## The minimum optical phonon frequency, maximum zone-centre phonon frequency without LO shift and mean nearest-neighbour distance of crystals of space group P4/mmm

Collected here are the minimum optical phonon frequency, maximum zone-centre phonon frequency without LO shift and mean nearest-neighbour distance of 7 crystals of space group P4/mmm, as obtained from PBEsol calculations in VASP.

```
crystal,min. optical phonon at Γ (cm⁻¹),"max. phonon at Γ, no LO shift (cm⁻¹)",mean nearest-neighbour distance (Å)
ZnCo2Sn,146.82,226.8,2.550
TiTaW2Mo4,118.81,297.1,2.725
Ga2Ir,105.06,249.0,2.560
MgTiPd2,95.44,278.2,2.699
BaPd2As2,80.90,220.7,2.721
CaMg2Pb,78.08,206.0,3.172
BaNa4S2I2,13.80,284.3,2.872
```

In most cases, a crystal with a larger mean nearest-neighbour distance has a lower minimum optical phonon frequency. Against this trend, TiTaW2Mo4 has a larger mean nearest-neighbour distance than MgTiPd2 (2.725 Å and 2.699 Å), but a minimum optical phonon frequency that is higher, 118.81 cm⁻¹ as opposed to 95.44 cm⁻¹. The mean nearest-neighbour distance spans from 2.550 Å for ZnCo2Sn up to 3.172 Å for CaMg2Pb.